### Computed volume per atom, formation energy and density of crystals of space group Pnma

Listed below are 9 crystals of space group Pnma together with their volume per atom, formation energy and density. These quantities were computed with PET-MAD-S 1.6, and the calculations were run in UPET 0.3.1.

| crystal | volume per atom (Å³) | formation energy (eV/atom) | density (g/cm³) |
|---|---|---|---|
| MgAgN | 13.2 | −0.045 | 6.112 |
| Al2Ru | 13.8 | −0.719 | 6.202 |
| Al2Os | 14.0 | −0.538 | 9.652 |
| WP | 14.5 | −0.393 | 12.270 |
| MoGe2 | 15.6 | −0.144 | 8.564 |
| AlAu | 17.4 | −0.399 | 10.659 |
| SrCaGe | 30.4 | −0.744 | 3.647 |
| CaHfTe3 | 31.0 | −1.269 | 6.440 |
| CsPbCl3 | 33.8 | −1.791 | 4.391 |

The volume per atom ranges from 13.2 Å³ for MgAgN to 33.8 Å³ for CsPbCl3. In general, the formation energy tends to be lower where the volume per atom is larger. One deviation concerns MoGe2 and Al2Ru. The volume per atom is larger for MoGe2, at 15.6 Å³ against 13.8 Å³, but the formation energy of MoGe2, −0.144 eV/atom, is higher than that of Al2Ru, −0.719 eV/atom. Among the crystals in the table, 3 contain aluminium. Their mean volume per atom is 15.1 Å³, compared with 23.1 Å³ for the remainder.